Using SevenNet 0.13.0, the shear modulus, bulk modulus and volume per atom of 11 crystals of space group C2/m were calculated with SevenNet-0. The results are tabulated below.

| crystal | shear modulus (GPa) | bulk modulus (GPa) | volume per atom (Å³) |
|---|---|---|---|
| Zr5C2N3 | 119.93 | 231.93 | 12.7 |
| Al4SiO8 | 97.77 | 177.06 | 9.8 |
| HfTi2Nb3N6 | 89.94 | 267.53 | 10.7 |
| YScSi2O7 | 57.15 | 139.08 | 12.6 |
| Fe2PdPt | 54.82 | 176.31 | 13.9 |
| Sr4GeSnO8 | 54.81 | 107.30 | 14.4 |
| LaTaFe4Si4 | 51.98 | 177.85 | 14.4 |
| Cr2GaAuO4 | 45.15 | 112.66 | 12.0 |
| Ta8Nb2B5 | 32.08 | 168.47 | 15.0 |
| TiTa2Al9 | 26.11 | 121.15 | 16.0 |
| Li2VNiS4 | 15.90 | 50.14 | 15.3 |

At the top of the range in volume per atom stands TiTa2Al9 with 16.0 Å³. At the bottom stands Al4SiO8 with 9.8 Å³. Where the shear modulus is higher, the volume per atom is usually smaller.

An exception is seen for Fe2PdPt and Cr2GaAuO4: Fe2PdPt has the higher shear modulus of the two (54.82 GPa against 45.15 GPa), yet its volume per atom is larger (13.9 Å³ against 12.0 Å³). The 3 crystals that contain tantalum have a mean volume per atom of 15.1 Å³, against 12.7 Å³ for the remaining crystals.